**Change in volume per atom and distance to the site's neighbours across point defects in crystals that contain lithium**

This table gives calculated change in volume per atom and distance to the site's neighbours for 11 point defects in crystals that contain lithium. The calculations used MACE-MPA-0 and were run in MACE.

| crystal | crystal structure | defect | change in volume (%) | mean distance to neighbours (Å) |
|---|---|---|---|---|
| Li2AlGaTe4 | I-4 | 6.25% Br | -0.18 | 2.84 |
| LiTlPd2 | I4/mmm | Pb-doped, cell of 32 atoms | 0.24 | 2.88 |
| Li2ZrTeO6 | R3 | Nb-doped, cell of 40 atoms | 0.27 | 2.02 |
| NaLiTa2O6 | R3 | Sn-doped, cell of 40 atoms | 0.34 | 2.07 |
| LiBiO3 | R-3c | 8.33% N | 0.51 | 2.16 |
| LiAg2Sn | Heusler | 6.25% Cd | 0.97 | 2.94 |
| Li3PO4 | Pmn2_1 | As-doped, cell of 32 atoms | 2.05 | 1.72 |
| LiZn3 | P6_3/mmc | 16.7% Ag | 3.22 | 2.77 |
| Li8ZrO6 | R-3 | 16.7% N | 3.59 | 2.14 |
| LiTi2O4 | spinel | 6.25% Cl | 3.66 | 2.46 |
| Li3N | P6/mmm | Se-doped, +1% biaxial strain in the (0001) plane, cell of 32 atoms | 4.43 | 2.35 |

The largest distance to the site's neighbours belongs to LiAg2Sn with 6.25% Cd (2.94 Å), the smallest distance to the site's neighbours to As-doped Li3PO4 (1.72 Å). In this set, the change in volume per atom and the distance to the site's neighbours seem to vary independently of each other. Crystals that contain oxygen (6 of them) average 2.10 Å in distance to the site's neighbours, against 2.76 Å for the remainder.